### Calculated band gaps for crystals of two elements

This table holds the calculated band gaps of 8 crystals of two elements. The calculations were done in VASP at the G0W0@PBE level. The structures used here come from an earlier relaxation with PBE. Unlike the other columns, the mean atomic mass is simply worked out from the formula.

```
crystal,band gap (eV),mean atomic mass (u)
BaC2 (C2/c),3.950,54
HfO2 (Pca2_1),5.934,70
GaP (wurtzite),2.017,50
LiI (wurtzite),6.430,67
RuS2 (Pa-3),0.576,55
CsCl (CsCl type),7.473,84
BaBr2 (fluorite),6.607,99
SnS2 (I-42d),3.054,61
```

On the whole, a higher mean atomic mass tends to come with a larger band gap. This does not hold for HfO2 and LiI. The mean atomic mass of HfO2 is higher (70 u against 67 u), but its band gap of 5.934 eV is smaller than the 6.430 eV of LiI.